Table of calculated effective electron mass and band gap for crystals that contain cadmium

All values of effective electron mass and band gap in the table refer to 9 crystals that contain cadmium and were computed with GPAW 26.7.0 at the r2SCAN level.

```
crystal      structure  electron mass (mₑ)  band gap (eV)
Al4CdO7           C2/c                0.42           3.80
Ca10ZnCdO12       C2/m                0.45           3.79
Be3CdSeS3         Amm2                0.40           2.04
Zn2CdS3           P3m1                0.18           1.92
ZnIn4CdO8        F-43m                0.20           1.67
GaInCdS4          Ama2                0.23           1.67
Mg3CdTeS3         P3m1                0.25           1.48
ZnCd3Se4          P2_1                0.10           1.20
Cd2SnO4           Imma                0.20           0.80
```

In general, a larger effective electron mass goes along with a larger band gap in this set. Not all pairs follow the trend. For Mg3CdTeS3, the effective electron mass is larger than for Zn2CdS3 (0.25 mₑ against 0.18 mₑ), while the band gap of Mg3CdTeS3 (1.48 eV) is smaller than that of Zn2CdS3 (1.92 eV). The largest effective electron mass in the table is found for Ca10ZnCdO12, at 0.45 mₑ, and the smallest for ZnCd3Se4, at 0.10 mₑ.